This table contains band gap and volume per atom of 8 crystals of space group I-4. The values come from PBEsol calculations run in VASP. The mean atomic mass follows directly from the composition and is not a calculation result.

```
crystal     band gap (eV)  mean atomic mass (u)  volume per atom (Å³)
ScTaGe2O8            3.46                  41.6                 9.963
ZrHf5N8              1.63                  78.3                15.165
YScAg2H8             0.81                  29.8                 9.861
GaInHgTe4            0.59                 127.9                32.625
AlIn4SbAs4           0.00                  90.8                28.151
Ag2SnPbTe4           0.00                 131.5                35.565
TlGe2AsN4            0.00                  60.1                13.781
MgSi2GeAs4           0.00                  56.6                23.084
```

Of all entries, Ag2SnPbTe4 shows the largest volume per atom (35.565 Å³) and YScAg2H8 the smallest (9.861 Å³). Volume per atom and mean atomic mass tend to move together here. Crystals with a larger volume per atom mostly show a higher mean atomic mass. MgSi2GeAs4 and ZrHf5N8 do not follow this tendency. MgSi2GeAs4 has the larger volume per atom (23.084 Å³ against 15.165 Å³), but its mean atomic mass is lower (56.6 u against 78.3 u). Of the crystals listed, 3 contain germanium. Their mean volume per atom is 15.609 Å³, against 24.273 Å³ for the others. Band gaps calculated with PBEsol are usually smaller than measured ones.